**Calculated volume per atom, density and formation energy for crystals that contain tungsten**

We consider 11 crystals that contain tungsten. Their volume per atom, density and formation energy were calculated with CP2K 2026.2 at the optB88-vdW level and are listed below.

| crystal | structure | volume per atom (Å³) | density (g/cm³) | formation energy (eV/atom) |
|---|---|---|---|---|
| WSi3C4 | P3m1 | 11.125 | 5.9 | 0.02 |
| W3MoSi7Ge | Pmm2 | 14.101 | 9.0 | −0.09 |
| W2Mo2Si5Ge3 | Pm | 14.618 | 8.7 | −0.03 |
| NbWSi3Ge | Pm | 14.950 | 8.0 | −0.14 |
| TiAl6W | C2/m | 15.448 | 5.3 | −0.30 |
| NbWMo6 | Pmmm | 16.220 | 10.9 | −0.05 |
| Ta4W5 | P-3m1 | 16.831 | 18.0 | −0.12 |
| TaReW2S8 | P2/m | 18.640 | 7.4 | −0.81 |
| TaNbW2S8 | P1 | 18.799 | 6.6 | −1.20 |
| NbWSeS3 | P3m1 | 19.730 | 6.3 | −1.05 |
| NbW3Se8 | Pmm2 | 21.841 | 8.1 | −0.61 |

On the whole, the crystals with the higher formation energy are those with the smaller volume per atom. Compare NbWMo6 with NbWSi3Ge. The formation energy is higher for NbWMo6 (−0.05 eV/atom, against −0.14 eV/atom), while the volume per atom of NbWMo6 is larger (16.220 Å³, against 14.950 Å³). Likewise, Ta4W5 has a higher formation energy than TiAl6W, −0.12 eV/atom as opposed to −0.30 eV/atom, but its volume per atom of 16.831 Å³ is larger than that of TiAl6W, which is 15.448 Å³.